Band gaps across crystals that contain sulfur

Here we turn to 7 crystals that contain sulfur. Their band gaps, as calculated with PBE+D3(BJ)+U in VASP, are listed in the table that follows. The starting point for these calculations was a set of structures already relaxed with PBE. The column for the mean atomic mass requires no calculation, as it is given by the formula of each crystal.

| crystal | structure | band gap (eV) | mean atomic mass (u) |
|---|---|---|---|
| Cd2SeS | P-4m2 | 0.702 | 84 |
| ZnCd3Se2S2 | Fmm2 | 0.899 | 78 |
| ZnCdSeS | I2_12_12_1 | 1.214 | 72 |
| Zn3CdSe2S2 | Fmm2 | 1.438 | 66 |
| GaCd2CuS4 | I-42m | 1.016 | 61 |
| Zn2SeS | P-4m2 | 1.885 | 60 |
| ZnS | P6_3mc | 2.360 | 49 |

On the whole, crystals with a higher mean atomic mass tend to have a smaller band gap, although the trend is not without exceptions. ZnCdSeS is one case that doesn't fit. Its mean atomic mass of 72 u is higher than the 61 u of GaCd2CuS4. Its band gap of 1.214 eV is larger than the 1.016 eV of GaCd2CuS4. With 61 u and 60 u, GaCd2CuS4 and Zn2SeS hardly differ in mean atomic mass, and yet the band gap of GaCd2CuS4, 1.016 eV, is clearly distinct from that of Zn2SeS, 1.885 eV. The band gap is largest for ZnS, where it reaches 2.360 eV, and smallest for Cd2SeS, where it comes to 0.702 eV.